Table of minimum direct gaps for crystals of two elements

This table covers 17 crystals of two elements. Its columns give the minimum direct gaps. The numbers come from HSEsol calculations run in VASP 6.6.1. Before these calculations, the structures were relaxed. The method used for that step was PBEsol. The mean atomic mass was not computed by the program. It is simply worked out from the formula.

| crystal | structure | mean atomic mass (u) | minimum direct gap (eV) |
|---|---|---|---|
| CdSe | zinc blende | 95.69 | 1.44 |
| MgS | rock salt | 28.18 | 4.85 |
| Sc2O3 | R-3 | 27.58 | 5.92 |
| MgH2 | rutile | 8.77 | 5.65 |
| BaH2 | Pnma | 46.45 | 4.25 |
| ZrSe2 | P4_2/nmc | 83.06 | 1.19 |
| BiCl3 | ReO3 type | 78.83 | 1.55 |
| Sc2O3 | C2/m | 27.58 | 5.68 |
| SiO2 | I-42d | 20.03 | 7.63 |
| AlSb | Pa-3 | 74.37 | 0.52 |
| Si2Sn | I4_1/amd | 58.29 | 0.62 |
| SiGe | Pm | 50.36 | 1.06 |
| RuS2 | Pa-3 | 55.06 | 1.91 |
| ScN | NiAs type | 29.48 | 0.99 |
| HfO2 | P2_1/c | 70.16 | 5.63 |
| OsSi | P2_13 | 109.16 | 1.19 |
| SnO2 | P3_121 | 50.24 | 3.28 |

- There is a tendency in the table. Crystals with a larger minimum direct gap generally show a lower mean atomic mass. It holds for most crystals, but not necessarily for all.
- The trend has exceptions, and HfO2 and ScN are one example. HfO2 has a larger minimum direct gap than ScN (5.63 eV versus 0.99 eV). Still, the mean atomic mass of HfO2 is higher (70.16 u versus 29.48 u).
- The minimum direct gap is largest for SiO2. Its value is 7.63 eV. The minimum direct gap is smallest for AlSb. Its value is 0.52 eV.